## Mean nearest-neighbour distance, electron affinity and minimum direct gap of films that contain oxygen

Listed below are the mean nearest-neighbour distance, electron affinity and minimum direct gap of 9 films that contain oxygen. All values were obtained from PBE+D3 calculations in SIESTA.

| crystal | crystal structure | film | mean nearest-neighbour distance (Å) | electron affinity (eV) | minimum direct gap (eV) |
|---|---|---|---|---|---|
| La2O3(0001) | P-3m1 | 12.1 Å | 2.44 | 1.425 | 4.127 |
| CdO(110) | zinc blende | 14.6 Å | 2.19 | 5.133 | 0.415 |
| SnSiO4(010) | Cmmm | 12.9 Å | 1.87 | 6.201 | 1.140 |
| In2O3(0001) | R-3c | 4.8 Å | 2.07 | 4.470 | 1.235 |
| MgPbO2(100) | P4/nmm | 9.6 Å | 2.13 | 3.421 | 1.369 |
| MgO(001) | rock salt | 12.6 Å | 2.11 | 1.137 | 3.962 |
| ZnO(10-10) | wurtzite | 5.6 Å | 1.91 | 4.496 | 1.534 |
| GeO2(0001) | P3_221 | 5.7 Å | 1.73 | 6.247 | 1.835 |
| ZnSnO3(100) | C2/m | 12.6 Å | 1.99 | 5.638 | 0.505 |

A larger electron affinity is mostly accompanied by a smaller mean nearest-neighbour distance in this table. CdO(110) and In2O3(0001) do not follow this trend. CdO(110) has the larger electron affinity (5.133 eV against 4.470 eV), but its mean nearest-neighbour distance is larger (2.19 Å against 2.07 Å). The largest electron affinity in the table is found for GeO2(0001), with 6.247 eV. The smallest electron affinity is that of MgO(001), with 1.137 eV.